This table covers 9 crystals that contain indium. Its columns hold the volume per atom, bulk modulus and density, which we obtain from PBE calculations in GPAW 26.7.0.

| crystal | volume per atom (Å³) | bulk modulus (GPa) | density (g/cm³) |
|---|---|---|---|
| In4SbAsP2 (P-42m) | 29.37 | 50.6 | 5.073 |
| In3As2P (P3m1) | 28.35 | 53.0 | 5.128 |
| Ga3InSbAs3 (Amm2) | 26.90 | 52.5 | 5.174 |
| ScZnInC2 (P-4m2) | 15.61 | 91.7 | 5.302 |
| In4Sb3P (P-43m) | 33.45 | 42.1 | 5.309 |
| InCuSe2 (P3m1) | 25.48 | 49.0 | 5.479 |
| In2CdSe4 (spinel) | 27.48 | 50.1 | 5.681 |
| InTlAs2 (P-4m2) | 30.60 | 44.1 | 6.364 |
| ScInN2 (R-3m) | 12.19 | 177.4 | 6.397 |

The bulk modulus and the volume per atom mostly move in opposite directions in this table. In3As2P and InCuSe2 break the tendency. The bulk modulus is higher for In3As2P (53.0 GPa, against 49.0 GPa), while the volume per atom is larger for In3As2P (28.35 Å³, against 25.48 Å³). We find the largest volume per atom for In4Sb3P, at 33.45 Å³, and the smallest volume per atom for ScInN2, at 12.19 Å³. If we take the 3 crystals that contain phosphorus, their volume per atom averages 30.39 Å³. The rest average 23.04 Å³.